We calculated the elastic constant C44 and density of 13 crystals of space group R3m with PET-OMAD-S, using UPET, and the results are given below.

```
crystal	C44 (GPa)	density (g/cm³)
InCuTeS	15	5.49
Li2Cd4AuPt	19	10.31
HfVMoC2	76	9.85
ZrHfTi2N4	186	8.37
Zr2Nb2VN5	178	7.67
CdSnSb2	14	5.75
InB3Sb4	7	6.21
GaIn3Bi2As2	17	6.50
Si5Sn3	25	4.12
Be2Pb2As3P	21	6.38
MgPbTeSe	30	6.77
Ga4In3N7	58	6.52
K2Ba3Sr2Ca	3	2.56
```

Crystals with a higher elastic constant C44 mostly had a higher density as well. One exception was Ga4In3N7: its elastic constant C44 was higher than that of Li2Cd4AuPt (58 GPa against 19 GPa), yet its density was lower (6.52 g/cm³ against 10.31 g/cm³). The density ranged from 2.56 g/cm³ for K2Ba3Sr2Ca to 10.31 g/cm³ for Li2Cd4AuPt.

The calculations gave no answer on whether each of these crystals can be made. Some have been described only on paper.